The table holds 15 crystals of space group Pmn2_1 that contain sulfur. It lists their mean nearest-neighbour distance, band gap and density. VASP was used to compute these with PBEsol. Mean atomic mass is taken from the formula. It is not part of the computed results.

```json
[
  {"crystal": "La2SeSO", "mean atomic mass (u)": 81.0, "mean nearest-neighbour distance (Å)": 2.58, "band gap (eV)": 1.8, "density (g/cm³)": 5.767},
  {"crystal": "Ba2CdHgS4", "mean atomic mass (u)": 89.5, "mean nearest-neighbour distance (Å)": 2.65, "band gap (eV)": 1.4, "density (g/cm³)": 5.587},
  {"crystal": "ZnCu2SiS4", "mean atomic mass (u)": 43.6, "mean nearest-neighbour distance (Å)": 2.19, "band gap (eV)": 1.4, "density (g/cm³)": 4.119},
  {"crystal": "ZnAg2SiS4", "mean atomic mass (u)": 54.7, "mean nearest-neighbour distance (Å)": 2.24, "band gap (eV)": 1.3, "density (g/cm³)": 4.510},
  {"crystal": "CdCu2SiS4", "mean atomic mass (u)": 49.5, "mean nearest-neighbour distance (Å)": 2.22, "band gap (eV)": 1.1, "density (g/cm³)": 4.391},
  {"crystal": "MgPb2S3", "mean atomic mass (u)": 89.1, "mean nearest-neighbour distance (Å)": 2.66, "band gap (eV)": 0.9, "density (g/cm³)": 6.197},
  {"crystal": "InCd2AgS4", "mean atomic mass (u)": 72.0, "mean nearest-neighbour distance (Å)": 2.49, "band gap (eV)": 0.7, "density (g/cm³)": 4.909},
  {"crystal": "ZnCu2GeS4", "mean atomic mass (u)": 49.2, "mean nearest-neighbour distance (Å)": 2.26, "band gap (eV)": 0.6, "density (g/cm³)": 4.488},
  {"crystal": "CdAg2GeS4", "mean atomic mass (u)": 66.1, "mean nearest-neighbour distance (Å)": 2.33, "band gap (eV)": 0.5, "density (g/cm³)": 4.934},
  {"crystal": "CdHgS2", "mean atomic mass (u)": 94.3, "mean nearest-neighbour distance (Å)": 2.53, "band gap (eV)": 0.2, "density (g/cm³)": 6.221},
  {"crystal": "GaAgHg2S4", "mean atomic mass (u)": 88.4, "mean nearest-neighbour distance (Å)": 2.38, "band gap (eV)": 0.2, "density (g/cm³)": 6.339},
  {"crystal": "TiNbS4", "mean atomic mass (u)": 44.8, "mean nearest-neighbour distance (Å)": 2.39, "band gap (eV)": 0.0, "density (g/cm³)": 4.026},
  {"crystal": "TiMoS5", "mean atomic mass (u)": 43.4, "mean nearest-neighbour distance (Å)": 2.22, "band gap (eV)": 0.0, "density (g/cm³)": 3.147},
  {"crystal": "Mn2S3O", "mean atomic mass (u)": 37.0, "mean nearest-neighbour distance (Å)": 2.08, "band gap (eV)": 0.0, "density (g/cm³)": 4.032},
  {"crystal": "NbSO", "mean atomic mass (u)": 47.0, "mean nearest-neighbour distance (Å)": 2.08, "band gap (eV)": 0.0, "density (g/cm³)": 5.066}
]
```

The mean atomic mass mostly grows with the mean nearest-neighbour distance. A few crystals may break this pattern. An exception: TiNbS4 has a mean nearest-neighbour distance of 2.39 Å, above the 2.24 Å of ZnAg2SiS4. Its mean atomic mass, 44.8 u, is lower than the 54.7 u of ZnAg2SiS4. Compare also TiMoS5 with NbSO. The mean nearest-neighbour distance is larger for TiMoS5, at 2.22 Å against 2.08 Å. The mean atomic mass does not follow. For TiMoS5 it is 43.4 u, and for NbSO it is 47.0 u, so it is lower for TiMoS5. GaAgHg2S4 has a mean nearest-neighbour distance of 2.38 Å, and TiNbS4 one of 2.39 Å. These are nearly equal. The mean atomic mass is 88.4 u for GaAgHg2S4 but 44.8 u for TiNbS4.